# Calculated density and mean nearest-neighbour distance of crystals that contain germanium

We consider 7 crystals that contain germanium. Their density and mean nearest-neighbour distance, given in the table, are results of SevenNet-0 calculations carried out in SevenNet. The column of mean atomic masses is derived from the formulas and not from the calculations.

| crystal | structure | density (g/cm³) | mean atomic mass (u) | mean nearest-neighbour distance (Å) |
|---|---|---|---|---|
| PtGe2 | Pnnm | 10.3 | 113 | 2.5321 |
| In2GeSnO6 | R3 | 6.4 | 52 | 2.0361 |
| Zn4SiGeSn2O12 | R3 | 6.3 | 40 | 1.9281 |
| GeSn3Te4 | Pm-3m | 6.2 | 117 | 3.1582 |
| Ge6O | P-31c | 6.2 | 65 | 2.2546 |
| SiGe | P6_3/mmc | 3.8 | 50 | 2.3932 |
| TiGe2O6 | C222 | 2.9 | 32 | 1.7577 |

The largest mean nearest-neighbour distance in the table belongs to GeSn3Te4 (3.1582 Å), the smallest to TiGe2O6 (1.7577 Å). In most cases, the crystals whose mean atomic mass is higher are also those whose mean nearest-neighbour distance is larger. One exception is In2GeSnO6. Its mean atomic mass of 52 u exceeds the 50 u of SiGe, while its mean nearest-neighbour distance, at 2.0361 Å, is smaller than that of SiGe, at 2.3932 Å.